We calculated effective electron mass, band gap and effective hole mass for 12 crystals that contain phosphorus. The method was PBE+D3 and the program was CP2K 2026.2. The results are collected in the table below. The atomic positions and cell shapes had already been relaxed with PBEsol. The present calculations start from those structures. The mean atomic mass follows from the formula alone. No calculation of the crystal is needed for it.

```
crystal          structure  electron mass (mₑ)  band gap (eV)  mean atomic mass (u)  hole mass (mₑ)
GaIn5As2P4              P1                0.04            0.4                 76.46           0.107
InP            zinc blende                0.05            0.6                 72.90           0.124
AlIn5P6                 Cm                0.08            1.0                 65.58           0.178
CaCd2P2              P-3m1                0.11            1.0                 65.37           0.182
Al4Ga3InAs2P6           Pm                0.30            1.3                 47.98           0.225
BaLiGaP2             I-4m2                0.27            0.4                 55.19           0.247
Al5As4P                R3m                0.33            1.5                 46.56           0.273
Al5SbAs3P              R3m                0.33            0.5                 51.24           0.288
Al3GaIn3P7             R3m                0.15            1.0                 50.85           0.295
Al5In2P7             I-4m2                0.37            1.5                 41.53           0.327
BP                wurtzite                0.35            1.0                 20.89           0.369
Si2P2O              Cmc2_1                0.42            1.4                 26.82           0.732
```

The effective hole mass is largest for Si2P2O (0.732 mₑ) and smallest for GaIn5As2P4 (0.107 mₑ). Compare the columns for mean atomic mass and effective hole mass. Where the mean atomic mass is higher, the effective hole mass is mostly smaller. Not every pair fits. Compare Al5SbAs3P (mean atomic mass 51.24 u, effective hole mass 0.288 mₑ) with Al4Ga3InAs2P6 (mean atomic mass 47.98 u, effective hole mass 0.225 mₑ). The mean atomic mass is higher for Al5SbAs3P, and yet the effective hole mass is larger.